Calculated maximum zone-centre phonon frequency without LO shift, volume per atom and minimum optical phonon frequency of crystals of four elements

Below are the maximum zone-centre phonon frequency without LO shift, volume per atom and minimum optical phonon frequency of 9 crystals of four elements, each obtained from an HSE06+D3(BJ) calculation in the unnamed plane-wave code.

```
crystal     structure  max. phonon at Γ, no LO shift (cm⁻¹)  volume per atom (Å³)  min. optical phonon at Γ (cm⁻¹)
La2SeCl2F2       R-3m                                330.88                21.735                             59.4
H4C4NO           C2/c                               3329.48                 9.303                             58.9
H5C5N3O           P-1                               3637.79                 9.586                             55.9
H4C9N2O          C2/m                               3217.41                 9.766                             46.9
Zn2SiGeSe6         R3                                382.74                20.672                             43.4
GaInSeS2       Cmc2_1                                400.53                22.423                             41.5
PH13C16O2         P-1                               3264.32                 9.547                             38.5
SnH9C3I        P2_1/m                               3182.14                13.304                             26.2
H3C8N2O2         P2_1                               3287.25                10.894                             23.2
```

For GaInSeS2 the volume per atom is 22.423 Å³, the largest volume per atom listed. For H4C4NO it is 9.303 Å³, the smallest volume per atom listed. Where the volume per atom is larger, the maximum zone-centre phonon frequency without LO shift is usually lower. H5C5N3O runs against this: its volume per atom is larger than that of H4C4NO (9.586 Å³ against 9.303 Å³), yet its maximum zone-centre phonon frequency without LO shift is higher (3637.79 cm⁻¹ against 3329.48 cm⁻¹). The mean volume per atom is 21.610 Å³ among the 3 crystals that contain selenium and 10.400 Å³ among the others.